This table gives calculated formation energy and volume per atom for 13 crystals of space group Cmmm. The method is MACE-MPA-0, and the program is MACE.

| crystal | formation energy (eV/atom) | volume per atom (Å³) |
|---|---|---|
| CoCu2Pt | 0.05 | 12.923 |
| TiW3 | -0.03 | 16.099 |
| CaMg | -0.05 | 31.439 |
| ZnFe2B2 | -0.28 | 9.119 |
| TiNbGe2 | -0.35 | 16.559 |
| Ni5Si3 | -0.49 | 10.987 |
| ZrGa2 | -0.58 | 18.008 |
| Ba3ZrSn2O9 | -2.68 | 14.919 |
| ZrSi3O8 | -2.80 | 9.232 |
| Sr3Ti2SnO9 | -2.97 | 12.750 |
| Ba3Zr2SnO9 | -3.03 | 15.163 |
| LaTaO4 | -3.21 | 14.992 |
| Sr3ZrTi2O9 | -3.30 | 13.101 |

CaMg has the largest volume per atom in the table, 31.439 Å³, and ZnFe2B2 has the smallest, at 9.119 Å³. In this table, the formation energy and the volume per atom show no clear relation.

Whether every crystal here can actually be made is not answered by these calculations. Some are known only on paper.